Maximum atomic spin moment and maximum gap near the Fermi level in point defects in crystals that contain zinc, calculated values

Below are 11 point defects in crystals that contain zinc. The columns give their maximum atomic spin moment and maximum gap near the Fermi level. These values come from HSEsol calculations in VASP. The geometry of each crystal was first relaxed with r2SCAN.

```
crystal     crystal structure                                      defect  max. spin moment of an atom (μB)  max. gap near the Fermi level (eV)
MgZnCd4Se6                 Cm  Cd vacancy (site 4 of 4), cell of 35 atoms                              0.27                                1.44
ZnCdTe2                   R3m                Cd vacancy, cell of 27 atoms                              0.23                                1.15
ZnCO3                    R-3c                Zn vacancy, cell of 39 atoms                              0.13                                5.29
ZrZnF6                  Fm-3m                                     16.7% O                              0.79                                5.67
MgZnO2                 Pmc2_1                  Ag-doped, cell of 32 atoms                              0.39                                1.80
MgZnSiO4                 Imma                Zn vacancy, cell of 27 atoms                              0.21                                3.47
Mg2ZnO3                 P-3m1                                     4.17% N                              0.49                                1.67
MgZn3O4                  P3m1                                    16.7% Ag                              0.57                                0.61
Mg3ZnO4                  P3m1                  Au-doped, cell of 32 atoms                              0.34                                1.69
Zn2Sn3O8               P6_3mc                   N-doped, cell of 26 atoms                              0.56                                2.06
MgZnSe2                  P3m1                                    5.56% Sb                              0.32                                1.20
```

Knowing the maximum gap near the Fermi level does not help to predict the maximum atomic spin moment for these crystals. The largest maximum atomic spin moment belongs to ZrZnF6 with 16.7% O, with 0.79 μB. The smallest belongs to the Zn vacancy in ZnCO3, with 0.13 μB.